This table gives calculated values of maximum atomic spin moment, maximum shift of a host atom and outward shift of the neighbours for 14 point defects in crystals that contain arsenic. The calculations were done with PBEsol in GPAW 26.7.0.

| crystal | crystal structure | defect | max. spin moment of an atom (μB) | max. shift of a host atom (Å) | mean outward shift of neighbours (Å) |
|---|---|---|---|---|---|
| Li2Fe2AsP | P4mm | Fe-on-As antisite, cell of 24 atoms | 2.45 | 0.04 | -0.004 |
| CdAs2O6 | P-31m | As vacancy, cell of 26 atoms | 0.41 | 0.10 | 0.080 |
| Ga3In4As7 | C2 | Ga-on-As antisite (next to 1 Ga and 3 In), cell of 28 atoms | 0.00 | 0.14 | -0.028 |
| Cs2SiAs2 | Ibam | As-on-Si antisite, cell of 30 atoms | 0.06 | 0.16 | 0.132 |
| AlGaInAs3 | Cm | In-on-As antisite (site 3 of 6), cell of 24 atoms | 0.00 | 0.22 | 0.105 |
| K2GeAs2 | Ibam | As vacancy, cell of 29 atoms | 0.07 | 0.24 | -0.154 |
| B12AsP | R3m | B vacancy (site 3 of 4), cell of 55 atoms | 0.06 | 0.26 | 0.026 |
| Al3Ga4As7 | R3m | Al vacancy (site 1 of 3), cell of 41 atoms | 0.11 | 0.33 | -0.251 |
| Al5As3P2 | Cm | As vacancy (site 1 of 3), cell of 29 atoms | 0.05 | 0.38 | -0.294 |
| Al4AsP3 | Pm | As vacancy (site 1 of 2), cell of 31 atoms | 0.06 | 0.38 | -0.270 |
| Al3GaBiAs3 | R3m | Al vacancy (next to 1 As and 3 Bi), cell of 31 atoms | 0.08 | 0.41 | -0.365 |
| Al2GaBAs4 | Cm | Al vacancy (site 2 of 2), cell of 31 atoms | 0.18 | 0.50 | -0.271 |
| AlAs | Cmc2_1 | As vacancy, −1% biaxial strain in the (10-10) plane, cell of 31 atoms | 0.06 | 0.51 | -0.323 |
| BAs | – | As vacancy, sheet, cell of 31 atoms | 0.16 | 0.70 | -0.343 |

There is no clear link between the outward shift of the neighbours and the maximum atomic spin moment among these crystals.